Calculated electron affinity, surface energy, ionisation energy and minimum direct gap of films that contain sodium

In the following table I have gathered the electron affinity, surface energy, ionisation energy and minimum direct gap of 11 films that contain sodium, which were obtained from LDA calculations carried out in VASP.

\begin{tabular}{lrrrrrr}
\hline
crystal & crystal structure & film & electron affinity (eV) & surface energy (J/m²) & ionisation energy (eV) & minimum direct gap (eV) \\
\hline
NaNbO3(11-20) & R3c & 10.8 Å & 4.26 & 1.17 & 6.872 & 2.637 \\
NaLuS2(11-20) & R-3m & 3.8 Å & 2.98 & 0.85 & 5.966 & 2.985 \\
NaAlSi(100) & P4/nmm & 4.1 Å & 3.11 & 0.76 & 3.398 & 0.290 \\
NaSnP(11-20) & P6\_3mc & 7.7 Å & 2.90 & 0.67 & 3.902 & 1.009 \\
Na2S(110) & antifluorite & 15.8 Å & 2.61 & 0.49 & 4.838 & 2.328 \\
Cs2NaScF6(110) & Fm-3m & 9.1 Å & 2.04 & 0.49 & 8.047 & 6.009 \\
NaAg2SbS4(100) & I-42m & 15.2 Å & 4.76 & 0.43 & 5.609 & 0.970 \\
Na2SO4(010) & Fddd & 4.8 Å & 2.06 & 0.40 & 6.707 & 4.688 \\
Na2Te(111) & antifluorite & 12.3 Å & 2.18 & 0.24 & 4.317 & 2.135 \\
Na4Br2O(001) & I4/mmm & 14.5 Å & 2.34 & 0.22 & 4.494 & 2.149 \\
KNaH2(110) & P4/mmm & 15.4 Å & 1.46 & 0.16 & 3.821 & 2.605 \\
\hline
\end{tabular}

- The electron affinity ranges from 1.46 eV for KNaH2(110), which has the smallest electron affinity, up to 4.76 eV for NaAg2SbS4(100), which has the largest electron affinity.
- There is a tendency in the table for a larger electron affinity to go together with a higher surface energy, even if not every crystal fits it.
- Not all crystals fit this pattern, as the case of NaAg2SbS4(100) and NaLuS2(11-20) shows: the electron affinity of NaAg2SbS4(100) is larger (4.76 eV against 2.98 eV), while its surface energy is lower (0.43 J/m² against 0.85 J/m²).
- This is not the only exception, as the values for Na4Br2O(001) and Cs2NaScF6(110) show too: at 2.34 eV, the electron affinity of Na4Br2O(001) is larger than the 2.04 eV of Cs2NaScF6(110), but the surface energy of Na4Br2O(001), 0.22 J/m², is lower than the 0.49 J/m² of Cs2NaScF6(110).